Summary of maximum atomic spin moment, distance to the site's neighbours and gap between filled and empty levels across phosphorus-doped crystals that contain sulfur

Below are maximum atomic spin moment, distance to the site's neighbours and gap between filled and empty levels of 12 phosphorus-doped crystals that contain sulfur. All values come from PBEsol calculations run in the unnamed code.

\begin{tabular}{lrrrrr}
\hline
crystal & crystal structure & defect & max. spin moment of an atom (μB) & mean distance to neighbours (Å) & gap between filled and empty levels (eV) \\
\hline
KLuS2 & C2/m & P-doped, −1.5\% biaxial strain in the (10-10) plane, cell of 36 atoms & 0.33 & 2.703 & 0.00 \\
RbLaS2 & R-3m & P-doped, cell of 28 atoms & 0.48 & 2.945 & 0.02 \\
PtSn3SeS7 & R3m & P-doped, cell of 48 atoms & 0.30 & 2.586 & 0.08 \\
In6TeSe3S2 & – & P-doped, sheet, cell of 36 atoms & 0.24 & 2.516 & 0.16 \\
LaGaS2O & Pbcm & P-doped, cell of 40 atoms & 0.26 & 2.249 & 0.19 \\
MgBe4Se4S & Imm2 & P-doped, cell of 50 atoms & 0.22 & 2.320 & 0.20 \\
In2SeS & – & P-doped, sheet, cell of 36 atoms & 0.26 & 2.487 & 0.24 \\
CsCrS2 & R-3m & P-doped, cell of 28 atoms & 2.71 & 2.351 & 0.27 \\
In2SeS2 & I4\_1md & P-doped, cell of 40 atoms & 0.38 & 2.525 & 0.34 \\
ZnGa2S4 & P-42m & P-doped, cell of 28 atoms & 0.40 & 2.319 & 0.38 \\
Ga2CdS4 & I-4 & P-doped, cell of 35 atoms & 0.34 & 2.378 & 0.63 \\
CdSO4 & Pmn2\_1 & P-doped, cell of 24 atoms & 0.33 & 2.111 & 0.99 \\
\hline
\end{tabular}

P-doped CdSO4 has the largest gap between filled and empty levels (0.99 eV), P-doped KLuS2 the smallest (0.00 eV). In most cases a larger gap between filled and empty levels comes with a smaller distance to the site's neighbours. P-doped In2SeS2 and P-doped LaGaS2O run against this: P-doped In2SeS2 has the larger gap between filled and empty levels (0.34 eV against 0.19 eV), yet its distance to the site's neighbours is larger, 2.525 Å against 2.249 Å. A further exception: P-doped Ga2CdS4 has the larger gap between filled and empty levels (0.63 eV against 0.20 eV), yet its distance to the site's neighbours is larger than that of P-doped MgBe4Se4S (2.378 Å against 2.320 Å).